In this section we look at 13 crystals that contain mercury, whose transverse speed of sound and shear modulus were calculated with PET-OMat-S+D3(BJ) in UPET 0.3.1 and are given in the table below.

| crystal | structure | transverse speed of sound (km/s) | shear modulus (GPa) |
|---|---|---|---|
| Cu2HgGeTe4 | I-42m | 1.633 | 18 |
| Hg2SeS | Cc | 1.296 | 13 |
| Cd2Hg2Te3Se | Cm | 1.308 | 12 |
| Cd4HgTeSe4 | Cm | 1.472 | 13 |
| Cu2HgSiTe4 | Aem2 | 1.701 | 19 |
| Mg2Hg2Se3S | Fmm2 | 1.569 | 14 |
| Hg4Te3Se | Cm | 1.196 | 11 |
| Hg2SeS | P-4m2 | 1.428 | 16 |
| Zn3HgTe4 | P3m1 | 1.686 | 18 |
| Zn3HgSeS3 | Pm | 2.131 | 25 |
| Zn2HgS3 | R3m | 2.175 | 26 |
| ZnCd8Hg3Se10S2 | P1 | 1.552 | 15 |
| Hg3TeSeS | P3m1 | 1.262 | 12 |

In most cases, a crystal with a higher transverse speed of sound also has a higher shear modulus, though this should be read as a tendency rather than a strict rule. Looking closely, Mg2Hg2Se3S and Hg2SeS (P-4m2) do not fit the pattern. The transverse speed of sound is 1.569 km/s for Mg2Hg2Se3S and 1.428 km/s for Hg2SeS (P-4m2), while the shear modulus is 14 GPa for Mg2Hg2Se3S and 16 GPa for Hg2SeS (P-4m2), so the shear modulus of Mg2Hg2Se3S is lower. In the table, Zn2HgS3 has the highest shear modulus and Hg4Te3Se the lowest, with values of 26 GPa and 11 GPa respectively.